What follows are calculated electron affinity and minimum direct gap for 8 films with (100) faces. I did the calculations in GPAW at the PBE level.

| crystal | crystal structure | film | electron affinity (eV) | minimum direct gap (eV) |
|---|---|---|---|---|
| ZnSiO3(100) | C2/m | 11.8 Å | 5.0 | 1.36 |
| Cs2PdI6(100) | I4/mmm | 9.2 Å | 4.9 | 0.91 |
| Bi2Se3(100) | Pnma | 17.5 Å | 4.4 | 1.01 |
| Al2SbAs(100) | P-4m2 | 14.8 Å | 4.3 | 1.08 |
| Mg2Zn3O5(100) | C2/m | 3.4 Å | 4.2 | 1.90 |
| ZrO2(100) | – | 7 Å, O at the surface | 3.9 | 3.62 |
| InBiO3(100) | Pnma | 12.2 Å | 3.8 | 1.96 |
| Ba4In2Te2S5(100) | P4/mbm | 8.5 Å | 2.9 | 2.08 |

Of all the crystals here, ZnSiO3(100) has the largest electron affinity, 5.0 eV, and Ba4In2Te2S5(100) the smallest electron affinity, 2.9 eV. As far as I can see, minimum direct gap tends to drop as electron affinity rises in this set. An exception I noticed is ZnSiO3(100): its electron affinity of 5.0 eV is above the 4.4 eV of Bi2Se3(100), but its minimum direct gap, 1.36 eV, is larger than the 1.01 eV I get for Bi2Se3(100).